Effective hole mass, minimum direct gap and mean nearest-neighbour distance of crystals of three elements

We calculate the effective hole mass, minimum direct gap and mean nearest-neighbour distance of 13 crystals of three elements with HSE06, running VASP 6.6.1, and collect the results in this table.

| crystal | structure | hole mass (mₑ) | minimum direct gap (eV) | mean nearest-neighbour distance (Å) |
|---|---|---|---|---|
| CsNa2Sb | Heusler | 0.25 | 1.33 | 3.49 |
| Ba5TeSe4 | I4/m | 0.49 | 2.77 | 3.29 |
| MgHgTe2 | I-42d | 0.27 | 1.57 | 2.81 |
| MgGeSb2 | I-42d | 0.14 | 0.94 | 2.69 |
| TaIrGe | half-Heusler | 0.61 | 2.50 | 2.59 |
| NaInS2 | I-42d | 0.74 | 3.12 | 2.55 |
| TiIrAs | half-Heusler | 0.42 | 1.71 | 2.54 |
| AgGaS2 | I-42d | 0.56 | 2.27 | 2.36 |
| Al3BP4 | Amm2 | 0.34 | 1.80 | 2.18 |
| YGaO3 | cubic perovskite | 0.78 | 5.02 | 2.05 |
| CaTiO3 | I4/mcm | 1.72 | 3.84 | 2.04 |
| Zr3TiO8 | I-42m | 1.62 | 5.25 | 1.98 |
| YVO4 | I4_1/amd | 4.14 | 4.56 | 1.80 |

The table's largest mean nearest-neighbour distance belongs to CsNa2Sb (3.49 Å), its smallest to YVO4 (1.80 Å). In most cases, a crystal whose effective hole mass is larger has a smaller mean nearest-neighbour distance. TaIrGe breaks the pattern relative to Al3BP4. Its effective hole mass is larger (0.61 mₑ against 0.34 mₑ), while its mean nearest-neighbour distance is larger (2.59 Å against 2.18 Å).